## Calculated effective electron mass and lattice parameter a, crystals with the cubic perovskite structure

Runs in GPAW 26.7.0 with LDA gave the effective electron mass and lattice parameter a of the 16 crystals with the cubic perovskite structure listed in the table. The mean atomic mass was added from the formula and did not come from the calculations.

| crystal | mean atomic mass (u) | electron mass (mₑ) | a (Å) |
|---|---|---|---|
| CsPbI3 | 144.2 | 0.126 | 6.1302 |
| RbPbI3 | 134.7 | 0.125 | 6.1233 |
| CsPbBr3 | 116.0 | 0.162 | 5.7603 |
| CsPbCl3 | 89.3 | 0.218 | 5.5082 |
| HfPbO3 | 86.7 | 0.260 | 4.0824 |
| HfSnO3 | 69.0 | 0.241 | 4.0722 |
| SrHfO3 | 62.8 | 0.453 | 4.0707 |
| HfGeO3 | 59.8 | 0.275 | 4.0319 |
| KTaO3 | 53.6 | 0.376 | 3.9469 |
| BaTiO3 | 46.6 | 0.539 | 3.9462 |
| RbNiF3 | 40.2 | 2.213 | 3.9573 |
| RbMnF3 | 39.5 | 0.455 | 4.1384 |
| CaZrO3 | 35.9 | 0.488 | 4.0493 |
| RbMgF3 | 33.4 | 0.455 | 3.9834 |
| YAlO3 | 32.8 | 0.439 | 3.6479 |
| CaTiO3 | 27.2 | 0.505 | 3.8105 |

The table showed a tendency for the effective electron mass to be smaller in crystals whose mean atomic mass was higher. BaTiO3 and YAlO3 were one exception. Although BaTiO3 had the higher mean atomic mass (46.6 u, against 32.8 u for YAlO3), its effective electron mass of 0.539 mₑ was larger than the 0.439 mₑ of YAlO3. The effective electron mass did not follow a single direction down the group: HfGeO3 0.275 mₑ, HfSnO3 0.241 mₑ, HfPbO3 0.260 mₑ. The largest effective electron mass in the table was found for RbNiF3, at 2.213 mₑ. The smallest effective electron mass was that of RbPbI3, at 0.125 mₑ.